The table below lists the density of states near the Fermi level and work function of 6 films that contain molybdenum, all calculated with BLYP in Quantum ESPRESSO. Before these calculations, the crystal structures had been relaxed with PBEsol.

| crystal | crystal structure | film | DOS within 0.2 eV of the Fermi level (states/eV per atom) | work function (eV) |
|---|---|---|---|---|
| TiTa2Mo3(010) | – | 14 Å, Ti at the surface | 0.969 | 4.10 |
| Ta2NbMo3(010) | – | 14 Å, Nb at the surface | 0.776 | 4.17 |
| TaMo(010) | – | 14 Å, Ta at the surface | 0.767 | 4.26 |
| Ta2WMo3(010) | – | 14 Å, W at the surface | 0.679 | 4.24 |
| TiMoN2(10-10) | P-3m1 | 9.8 Å | 0.471 | 3.93 |
| WMoSi4(010) | Cmmm | 15.6 Å | 0.275 | 4.12 |

The highest density of states near the Fermi level belongs to TiTa2Mo3(010), at 0.969 states/eV per atom. At the other end sits WMoSi4(010), whose density of states near the Fermi level of 0.275 states/eV per atom is the lowest in the table. Comparing work function and density of states near the Fermi level in this table, no clear relation between the two appears.